Computed values: density of states near the Fermi level, surface energy and work function of films that contain tungsten

Each row is one of 9 films that contain tungsten. The density of states near the Fermi level, surface energy and work function come from calculations with PBE. The program was CP2K 2026.2.

| crystal | crystal structure | film | DOS within 0.2 eV of the Fermi level (states/eV per atom) | surface energy (J/m²) | work function (eV) |
|---|---|---|---|---|---|
| WP(100) | Pnma | 5.8 Å | 0.54 | 2.2 | 5.1 |
| WC(11-20) | WC type | 8.8 Å | 0.39 | 3.8 | 4.7 |
| W3MoSi8(010) | Cmmm | 3.9 Å | 1.08 | 2.4 | 4.6 |
| VW2Si4Ge2(010) | Fmmm | 4.0 Å | 1.17 | 1.9 | 4.6 |
| VWSi4(100) | C2/m | 15.7 Å | 0.57 | 2.3 | 4.4 |
| W2Mo5(110) | C2/m | 8.7 Å | 0.88 | -260.4 | 4.4 |
| WPb2(0001) | P6_222 | 7.6 Å | 1.27 | 0.6 | 4.3 |
| TiW2(100) | C2/m | 15.7 Å | 1.09 | 2.9 | 3.6 |
| WO2(001) | rutile | 4.1 Å | 0.30 | 1.7 | 3.2 |

These crystals show no clear relation between surface energy and density of states near the Fermi level. The highest density of states near the Fermi level belongs to WPb2(0001), with 1.27 states/eV per atom. The lowest density of states near the Fermi level belongs to WO2(001), with 0.30 states/eV per atom.